For 10 point defects in crystals that contain titanium, outward shift of the neighbours, maximum shift of a host atom and maximum atomic spin moment were computed with LDA, using VASP, and are collected below.

```
crystal     crystal structure                                               defect  mean outward shift of neighbours (Å)  max. shift of a host atom (Å)  max. spin moment of an atom (μB)
Sr3ZrTi2O9              P-3m1                         Ti vacancy, cell of 29 atoms                                  0.06                          0.311                              0.47
MgTiBi2O6                  R3    Ti-on-Bi antisite (site 2 of 2), cell of 30 atoms                                 -0.27                          0.478                              0.33
HfTi2VO8                 Cmmm  O vacancy (next to 1 Hf and 2 Ti), cell of 23 atoms                                  0.30                          0.419                              1.38
TiC               zinc blende                         Ti vacancy, cell of 31 atoms                                  0.35                          0.347                              0.13
TiMnCo2               Heusler                  Ti-on-Mn antisite, cell of 32 atoms                                 -0.02                          0.058                              2.79
TiMnPd2Sb2                R3m           Sb vacancy (site 2 of 2), cell of 23 atoms                                 -0.02                          0.065                              3.85
TiSiN2O                  P2_1  N vacancy (next to 1 Si and 2 Ti), cell of 29 atoms                                 -0.13                          0.244                              0.39
ZrTiPb2O6                P4mm           O vacancy (next to 1 Ti), cell of 29 atoms                                  0.18                          0.179                              0.03
Mg2TiGeO6                  R3                         Ge vacancy, cell of 39 atoms                                  0.24                          0.304                              0.46
SrMg4Ti                 P-6m2                  Mg-on-Ti antisite, cell of 36 atoms                                  0.23                          0.230                              0.23
```

Looking down the maximum atomic spin moment column, the values run from 0.03 μB for the O vacancy in ZrTiPb2O6 to 3.85 μB for the Sb vacancy in TiMnPd2Sb2. Knowing the maximum shift of a host atom of a crystal here says little about its maximum atomic spin moment. Averaged over the 6 crystals that contain oxygen, the maximum atomic spin moment is 0.51 μB. The remaining crystals average 1.75 μB.